**Volume per atom and density of crystals that contain carbon**

This page collects the calculated volume per atom and density of 10 crystals that contain carbon, obtained with PBE in Quantum ESPRESSO 7.5.

```
crystal   structure  volume per atom (Å³)  density (g/cm³)
SiGePbC         R3m                20.560              6.5
Zr3C         P6_322                19.058              6.2
Si3SnC4        P3m1                11.915              4.4
Ta3Al4C6       R-3m                11.325              8.2
GaNi3C        Pm-3m                10.839              7.9
Nb2WCN2        Immm                10.783             10.5
HfTi3WC5        R3m                10.689              8.8
HfTi2CN2       I4mm                10.638              8.2
Ta4VCN4          Cm                10.637             13.2
TaVC2        P4/mmm                10.254             10.4
```

Where the density is higher, the volume per atom is usually smaller. One exception is SiGePbC compared with Si3SnC4: a higher density (6.5 g/cm³ against 4.4 g/cm³), but a larger volume per atom (20.560 Å³ against 11.915 Å³). SiGePbC has the larger volume per atom, yet it is denser than Si3SnC4. Its atoms average 80 u, against 31 u for Si3SnC4, and that difference in mass decides the density. Crystals that contain nitrogen (3 in the table) average 10.6 g/cm³ in density, the rest 7.5 g/cm³.